Using PBE in VASP, the surface energy and mean nearest-neighbour distance were calculated for 11 films with (110) faces that contain platinum, and these values make up the table below.

```
crystal       crystal structure    film  surface energy (J/m²)  mean nearest-neighbour distance (Å)
NiPtSi2(110)             Pmc2_1   9.0 Å                    1.3                               2.3189
NiPtRu2(110)               P4mm   3.8 Å                    2.4                               2.4712
Al4CuPt(110)               Cmme   6.7 Å                    1.1                               2.5126
HfPtSi(110)        half-Heusler   4.3 Å                    1.9                               2.5352
NiPt(110)                P4/mmm   3.8 Å                    2.0                               2.5486
GaInPt(110)        half-Heusler   4.4 Å                    0.7                               2.5841
MgPtSb(110)        half-Heusler   4.5 Å                    0.8                               2.5981
Al2PtIr(110)             P4/mmm   6.1 Å                    1.9                               2.6179
MnPtSb(110)        half-Heusler   8.8 Å                    1.0                               2.6245
Cu2Pt(110)                 Immm  10.9 Å                    1.3                               2.6382
Pt(110)                     fcc   7.0 Å                    1.8                               2.6724
```

There is no clear link between the surface energy and the mean nearest-neighbour distance in the data collected here. A mean surface energy of 1.9 J/m² is found for the 3 crystals that contain nickel, against 1.3 J/m² for all the others.